For 11 crystals of four elements, the elastic constant C44 and maximum zone-centre phonon frequency without LO shift were calculated with PET-MAD-S 1.6 in UPET. The values are collected in the following table. The mean atomic mass requires no calculation, since it is determined by the formula alone.

| crystal | C44 (GPa) | mean atomic mass (u) | max. phonon at Γ, no LO shift (cm⁻¹) |
|---|---|---|---|
| Ta2NbWC4 (R3m) | 204.71 | 85.84 | 641.57 |
| TiWPC (R3m) | 125.83 | 68.67 | 629.15 |
| Ba3HfSn2O9 (P-3m1) | 107.45 | 64.79 | 782.38 |
| GaBAsN (R3m) | 71.32 | 42.37 | 881.11 |
| Al4In2As5N (P3m1) | 30.26 | 60.52 | 711.26 |
| KMg2GaS4 (I-42m) | 22.09 | 35.71 | 354.05 |
| Ge4Sn2Pb3C (R3m) | 20.94 | 116.16 | 537.93 |
| Mg6TeSe2S3 (P3m1) | 16.28 | 43.96 | 396.44 |
| Mg4TeSe2S (P3m1) | 14.98 | 51.85 | 371.94 |
| HgSnPb2Te4 (P4/mmm) | 9.46 | 155.51 | 114.88 |
| Zn4GaAgOs2 (R-3m) | 2.62 | 102.45 | 210.69 |

For most pairs of crystals, the one with the higher maximum zone-centre phonon frequency without LO shift also has the higher elastic constant C44. One counterexample is GaBAsN, whose maximum zone-centre phonon frequency without LO shift of 881.11 cm⁻¹ is higher than that of Ta2NbWC4 (641.57 cm⁻¹). Its elastic constant C44 of 71.32 GPa is nevertheless lower than the 204.71 GPa found for Ta2NbWC4. With 204.71 GPa, the elastic constant C44 of Ta2NbWC4 is the highest in the table. That of Zn4GaAgOs2, 2.62 GPa, is the lowest. Averaged over the 3 crystals that contain carbon, the elastic constant C44 is 117.16 GPa. For the remaining crystals the mean is 34.31 GPa.